# Crystals of space group Immm compared by lattice parameter b and Fermi velocity

This entry collects the lattice parameter b and Fermi velocity of 9 crystals of space group Immm. All values come from PBEsol calculations run in GPAW 26.7.0.

```
crystal   b (Å)  mean Fermi velocity (×10⁵ m/s)
VNi2     3.5231                           3.478
NiRu2    3.6287                           3.808
Ni2Mo    3.6142                           3.827
PtRu2    3.7852                           5.039
TaPd2    3.8358                           5.200
Pt2W     3.9389                           5.641
ReW3     4.4344                           6.230
W3Mo     4.4564                           7.446
InSb     5.5651                          12.293
```

No crystal here exceeds InSb in Fermi velocity, and none falls below VNi2, whose value of 3.478 ×10⁵ m/s compares with 12.293 ×10⁵ m/s for InSb. As a rule, though with exceptions, a crystal whose lattice parameter b is larger also has a higher Fermi velocity. Compare NiRu2 with Ni2Mo. The former has the larger lattice parameter b, 3.6287 Å against 3.6142 Å, but its Fermi velocity is lower, 3.808 ×10⁵ m/s against 3.827 ×10⁵ m/s. Separating out the 3 crystals that contain nickel gives a mean Fermi velocity of 3.704 ×10⁵ m/s for that group and 6.975 ×10⁵ m/s for the remainder.